We consider 7 films that contain gold. Their surface energy and work function were calculated at the PBEsol level with the unnamed code and are listed in the table.

| crystal | crystal structure | film | surface energy (J/m²) | work function (eV) |
|---|---|---|---|---|
| In3Au2Sn(10-11) | R-3m | 4.0 Å | 0.7 | 4.139 |
| Cu2AuSn3(110) | C2/m | 12.4 Å | 0.9 | 4.449 |
| LiAuAsCl(010) | Pmmn | 7.1 Å | 0.5 | 4.813 |
| AuSnSb(001) | P2_13 | 13.3 Å | 0.5 | 4.329 |
| Cu3Au(111) | Cu3Au type | 12.9 Å | 1.4 | 4.987 |
| CuAuSn8(010) | C222 | 5.8 Å | 0.4 | 3.812 |
| AgAu(101) | P4/mmm | 11.7 Å | 1.0 | 4.895 |

The largest work function in the table belongs to Cu3Au(111) (4.987 eV), and the smallest to CuAuSn8(010) (3.812 eV). Crystals with a higher surface energy tend to have a larger work function as well, although the trend is not strict. Compared with LiAuAsCl(010), In3Au2Sn(10-11) has a higher surface energy (0.7 J/m² versus 0.5 J/m²) but a work function that is smaller (4.139 eV versus 4.813 eV), contrary to the general tendency.